Calculations with PBEsol, run in Quantum ESPRESSO 7.5, supplied the bulk modulus and Young's modulus of the 15 crystals of two elements collected in the table below. Unlike the other columns, the mean atomic mass needs no calculation of this kind, since it comes straight from the formula.

```
crystal   structure  bulk modulus (GPa)  mean atomic mass (u)  Young's modulus (GPa)
MnFe3          Pmm2               323.6                 55.62                  500.4
Mo3Si         Pm-3n               269.3                 78.98                  359.0
Nb3Ir         Pm-3n               239.6                117.73                  282.1
ReSi          P2_13               269.7                107.15                  281.9
AlPt          P2_13               204.3                111.03                  215.9
Pd3Rh    Cu3Au type               227.5                105.54                  212.3
HfBe      CsCl type               128.6                 93.75                  184.9
AlCu      NiAs type               124.6                 45.26                  141.3
ScZn      CsCl type                85.4                 55.17                  121.8
MgF2       fluorite               112.7                 20.77                  103.1
CaGe2        P6_3mc                54.9                 61.78                   86.7
GeSn           Pmma                52.1                 95.67                   70.0
InO          I4/mmm                92.2                 65.41                   67.1
HgTe         P3_121                30.9                164.09                   39.1
LiBr       wurtzite                20.8                 43.42                   16.6
```

There is a general trend linking the two properties. Crystals whose Young's modulus is higher mostly have a bulk modulus that is higher too. The trend does not always hold. CaGe2 has a higher Young's modulus than InO (86.7 GPa against 67.1 GPa), yet its bulk modulus is lower: 54.9 GPa compared with 92.2 GPa. At one end of the range stands MnFe3, whose bulk modulus of 323.6 GPa is the highest here. At the other end is LiBr, with 20.8 GPa.